For 7 tungsten-doped crystals, the distance to the site's neighbours, change in volume per atom and substitution energy were calculated with PET-MAD-S 1.6, using UPET 0.3.1, and are summarised in the table.

| crystal | crystal structure | defect | mean distance to neighbours (Å) | change in volume (%) | substitution energy (eV) |
|---|---|---|---|---|---|
| HfTi3N4 | R-3m | W-doped, cell of 32 atoms | 2.167 | 0.032 | 4.011 |
| BaSi2 | CdI2 type | W-doped, cell of 27 atoms | 2.647 | -1.735 | 4.064 |
| Ti4O5 | I4/m | W-doped, cell of 36 atoms | 2.111 | 0.651 | 4.130 |
| Ta2NbC3 | P-3m1 | W-doped, cell of 24 atoms | 2.219 | -0.773 | 1.833 |
| Li | hcp | W-doped, cell of 48 atoms | 2.860 | -3.423 | 4.495 |
| TaAs | I4_1md | W-doped, cell of 36 atoms | 2.589 | -0.413 | 1.532 |
| Hf2TaNbN4 | P3m1 | W-doped, cell of 32 atoms | 2.182 | -0.318 | 2.442 |

Within this set, the change in volume per atom cannot be inferred from the substitution energy, as no clear relation between them is seen. If the table is divided, the 3 crystals that contain tantalum give a mean substitution energy of 1.936 eV, and the others give 4.175 eV. Only neutral defects are considered. Atoms are taken to be exchanged with the pure elements.